# Table of density of states near the Fermi level and Fermi velocity for crystals of three elements

The following table contains the density of states near the Fermi level and Fermi velocity of 9 crystals of three elements. These values were obtained by calculation with PBE, run in FLEUR MaX-R8.1. Prior to these calculations, PBEsol had been used to relax the crystal structures. No calculation was needed for the mean atomic mass, which was derived from the formula of each crystal.

| crystal | structure | DOS within 0.2 eV of the Fermi level (states/eV per atom) | mean Fermi velocity (×10⁵ m/s) | mean atomic mass (u) |
|---|---|---|---|---|
| Ti2AlRu | P4/mmm | 0.96 | 2.2 | 55.9 |
| CoNi2Cu | P2/m | 1.28 | 2.4 | 60.0 |
| TaPtSi | half-Heusler | 1.17 | 2.6 | 134.7 |
| HfTiGe2 | P4/mmm | 0.29 | 3.6 | 92.9 |
| HfBe2Co | Heusler | 0.45 | 4.3 | 63.9 |
| Ca2CdSb | Amm2 | 0.29 | 4.8 | 78.6 |
| BaAlAg2 | R-3m | 0.55 | 5.7 | 95.0 |
| HfNbB2 | R-3m | 0.37 | 6.5 | 73.3 |
| MgZn2Ag | Heusler | 0.24 | 12.7 | 65.7 |

Of the crystals in the table, MgZn2Ag had the highest Fermi velocity, at 12.7 ×10⁵ m/s, and Ti2AlRu the lowest, at 2.2 ×10⁵ m/s. The Fermi velocity and the density of states near the Fermi level generally moved in opposite directions: a higher Fermi velocity mostly went with a lower density of states near the Fermi level. This tendency did not hold for BaAlAg2 and HfTiGe2. Although BaAlAg2 had the higher Fermi velocity (5.7 ×10⁵ m/s against 3.6 ×10⁵ m/s), its density of states near the Fermi level of 0.55 states/eV per atom was higher than the 0.29 states/eV per atom of HfTiGe2.